# Computed density of states near the Fermi level, distance to the site's neighbours and change in volume per atom: nitrogen-doped crystals that contain carbon

The density of states near the Fermi level, distance to the site's neighbours and change in volume per atom shown here for 11 nitrogen-doped crystals that contain carbon are calculated values. Quantum ESPRESSO 7.5 was used, with PBE as the method.

```
crystal  crystal structure                                                              defect  DOS within 0.4 eV of the Fermi level (states/eV per atom)  mean distance to neighbours (Å)  change in volume (%)
Hf2TiC3              P-3m1                                           N-doped, cell of 24 atoms                                                       0.17                             2.27                 −0.48
ZrC              rock salt                                           N-doped, cell of 32 atoms                                                       0.16                             2.35                 −0.41
ZrHfC2              P4/mmm                                           N-doped, cell of 32 atoms                                                       0.15                             2.34                 −0.40
TiNbC2                R-3m                                           N-doped, cell of 28 atoms                                                       0.33                             2.22                 −0.33
HfNbC2                R-3m                                           N-doped, cell of 28 atoms                                                       0.31                             2.30                 −0.31
HfMoC                 P3m1                                           N-doped, cell of 27 atoms                                                       0.55                             2.20                 −0.26
TaC                 I4/mmm  N-doped, −1.6% biaxial strain in the (001) plane, cell of 32 atoms                                                       0.29                             2.28                 −0.04
NbC                 I4/mmm  N-doped, +1.6% biaxial strain in the (001) plane, cell of 32 atoms                                                       0.38                             2.33                 −0.01
Si4GeC                  Cm                                           N-doped, cell of 36 atoms                                                       0.10                             2.05                  0.15
Si2GeC              P6_3mc                                           N-doped, cell of 32 atoms                                                       0.22                             2.07                  0.59
Ge3C                  P3m1                                           N-doped, cell of 36 atoms                                                       0.22                             2.18                  0.60
```

The density of states near the Fermi level of N-doped HfMoC, 0.55 states/eV per atom, is the highest value in the table. At the other end, 0.10 states/eV per atom is obtained for N-doped Si4GeC. The change in volume per atom cannot be told from the density of states near the Fermi level here, since no clear relation between the two is found. Averaged over the 3 crystals that contain germanium, the density of states near the Fermi level is 0.18 states/eV per atom. For the remaining crystals, the average is 0.29 states/eV per atom.